**Crystals of space group C2/m compared by density of states near the Fermi level and mean nearest-neighbour distance**

For 11 crystals of space group C2/m we give the density of states near the Fermi level and mean nearest-neighbour distance. All values were computed with rVV10 using the unnamed plane-wave code.

```
crystal   DOS within 0.2 eV of the Fermi level (states/eV per atom)  mean nearest-neighbour distance (Å)
ScBN2                                                          0.12                               1.6550
AlBAs2                                                         0.10                               2.1178
CrPS3                                                          0.39                               2.2277
SiSBr2                                                         0.31                               2.2786
TaMo2S6                                                        0.21                               2.4380
VSnS4                                                          0.47                               2.4426
Ti2TaS6                                                        0.43                               2.4471
Zr2TaS6                                                        0.36                               2.5302
Ti2MoSe6                                                       0.64                               2.5628
CdFeBr4                                                        0.56                               2.6913
Zr2TiTe6                                                       0.37                               2.8708
```

- At 2.8708 Å, the mean nearest-neighbour distance of Zr2TiTe6 is the largest in the table. That of ScBN2, 1.6550 Å, is the smallest.
- There is a general tendency for the mean nearest-neighbour distance to increase with the density of states near the Fermi level.
- Compare VSnS4 with Zr2TiTe6: the density of states near the Fermi level is 0.47 states/eV per atom and 0.37 states/eV per atom respectively, so VSnS4 has the higher density of states near the Fermi level, yet its mean nearest-neighbour distance is smaller (2.4426 Å against 2.8708 Å).